Calculated values of formation energy, elastic constant C12 and longitudinal speed of sound are given for 8 crystals that contain selenium. The calculations used PET-OMat-S in UPET.

\begin{tabular}{lrrrr}
\hline
crystal & structure & formation energy (eV/atom) & C12 (GPa) & longitudinal speed of sound (km/s) \\
\hline
SiSe2 & I-42d & -0.422 & -2.20 & 3.092 \\
NaLiCu2Se2 & P4mm & -0.620 & 12.38 & 3.295 \\
GeSnTeSe & R3m & -0.259 & 19.25 & 2.986 \\
YTlSe2 & R-3m & -1.408 & 20.67 & 3.329 \\
MnCrSeS & P3m1 & -0.420 & 23.41 & 4.169 \\
MgPbTeSe & R3m & -0.723 & 30.19 & 3.402 \\
ZnCd3Te2Se2 & P3m1 & -0.534 & 31.86 & 3.382 \\
Be3HgSeS3 & P3m1 & -0.668 & 38.82 & 5.054 \\
\hline
\end{tabular}

Of all the entries, Be3HgSeS3 has the highest elastic constant C12, at 38.82 GPa. The lowest elastic constant C12, -2.20 GPa, is found for SiSe2. The longitudinal speed of sound and the elastic constant C12 broadly move together: crystals with a higher longitudinal speed of sound generally have a higher elastic constant C12. For MnCrSeS and ZnCd3Te2Se2 the order is different: MnCrSeS has the higher longitudinal speed of sound (4.169 km/s versus 3.382 km/s), while its elastic constant C12 (23.41 GPa) is lower than that of ZnCd3Te2Se2 (31.86 GPa).